Using the unnamed code with r2SCAN, we computed the minimum direct gap and effective electron mass of 8 crystals of three elements. The table gives the values. All calculations started from structures that had been relaxed with PBE.

```
crystal         minimum direct gap (eV)  electron mass (mₑ)
Al3In2As5 (C2)                     1.33               0.085
Zr3HfO8 (C222)                     4.58               0.667
ZrTi3O8 (C222)                     2.62               0.735
Mg4HgO5 (R-3m)                     1.64               0.463
ZrWO5 (I4mm)                       1.80               0.476
K6BiSb (P-6m2)                     0.54               0.126
HfSi5N8 (I-4)                      3.88               0.447
CuAg3I4 (R-3m)                     0.71               0.283
```

As a tendency, a larger minimum direct gap went with a larger effective electron mass in this table. An exception to this was found in HfSi5N8 compared with ZrWO5: 3.88 eV against 1.80 eV for the minimum direct gap, which is larger for HfSi5N8, but 0.447 mₑ against 0.476 mₑ for the effective electron mass, which is smaller for HfSi5N8. Of the crystals in the table, Zr3HfO8 had the largest minimum direct gap (4.58 eV) and K6BiSb the smallest minimum direct gap (0.54 eV).